# Band gap and volume per atom across crystals that contain oxygen, as calculated

Unnamed-code calculations at the r2SCAN+rVV10 level supplied the band gap and volume per atom of the 20 crystals that contain oxygen collected here.

| crystal | structure | band gap (eV) | volume per atom (Å³) |
|---|---|---|---|
| CaZnSi2O6 | C2/c | 5.0 | 10.966 |
| LaSc2GaO6 | R3 | 4.9 | 11.905 |
| Na2MoO4 | spinel | 4.9 | 13.087 |
| CaO | rock salt | 4.2 | 13.652 |
| ScAl3Ga4O12 | P1 | 3.9 | 10.316 |
| Ba2TiSnO6 | Fm-3m | 3.5 | 13.282 |
| CaZr2PbO6 | Cmmm | 3.4 | 13.599 |
| Ba2TaBiO6 | Fm-3m | 2.9 | 15.777 |
| TiO2 | P2_1/c | 2.7 | 9.585 |
| TiO2 | I4_1/amd | 2.5 | 11.321 |
| ZrTi2Pb3O9 | Pmm2 | 2.4 | 13.336 |
| Nb2O5 | Cmmm | 2.0 | 13.748 |
| Cd2SnO4 | Pbam | 1.1 | 12.548 |
| Bi2SeO2 | I4/mmm | 0.9 | 18.335 |
| PtIClO8 | R3 | 0.5 | 14.257 |
| HfNb3O8 | Cmmm | 0.0 | 11.983 |
| Sr3MgFe2O6 | P4/mmm | 0.0 | 13.547 |
| SrLaTi2O6 | I-42m | 0.0 | 11.944 |
| CoPdO2 | R-3m | 0.0 | 10.128 |
| NiO2 | rutile | 0.0 | 8.621 |

A mean band gap of 4.2 eV for the 3 crystals that contain calcium stands against 1.9 eV for all the others. Set against each other, the band gaps and volumes per atom of these crystals scatter without a clear pattern.